This table holds mean nearest-neighbour distance and minimum direct gap for 8 crystals of space group Amm2 that contain oxygen, each obtained from r2SCAN calculations run in VASP.

| crystal | mean nearest-neighbour distance (Å) | minimum direct gap (eV) |
|---|---|---|
| W3MoO12 | 1.820 | 0.7 |
| ZnSnO3 | 1.968 | 0.9 |
| WMoO6 | 1.780 | 1.9 |
| ZnGeO3 | 1.801 | 1.9 |
| Ta3VO10 | 1.821 | 2.4 |
| KYTi2O6 | 2.018 | 3.1 |
| ZnSiO3 | 1.699 | 3.5 |
| SrHf2SnO6 | 2.104 | 3.8 |

The mean nearest-neighbour distance and the minimum direct gap do not follow each other in any clear way here. Mean nearest-neighbour distance down the group, one element varied: ZnSiO3 1.699 Å, ZnGeO3 1.801 Å, ZnSnO3 1.968 Å. Each step is an increase.